**Values of density and mean nearest-neighbour distance in a set of crystals of space group R-3m**

We calculated the density and mean nearest-neighbour distance of 9 crystals of space group R-3m with rVV10, using VASP, and list them in the following table. The mean atomic mass is not a calculated result but follows from the chemical formula.

```
crystal     mean atomic mass (u)  density (g/cm³)  mean nearest-neighbour distance (Å)
Al4C3                      20.57              2.9                               1.9794
GeB4                       23.17              3.9                               1.8652
RbYS2                      59.62              3.6                               2.9161
SnS2                       60.94              4.3                               2.6245
Sc2TeSe2                   75.09              4.6                               2.7300
GeSnSe2                    87.32              5.5                               2.9393
GeI2                      108.81              4.9                               3.0606
PbSb2Te2S2                110.01              6.1                               3.0060
SnSb2Te4                  124.66              6.0                               3.1303
```

In most cases, the higher the mean atomic mass, the larger the mean nearest-neighbour distance. GeB4 runs against this trend: its mean atomic mass is higher than that of Al4C3 (23.17 u against 20.57 u), yet its mean nearest-neighbour distance is smaller (1.8652 Å against 1.9794 Å). The mean nearest-neighbour distance is largest for SnSb2Te4, at 3.1303 Å, and smallest for GeB4, at 1.8652 Å.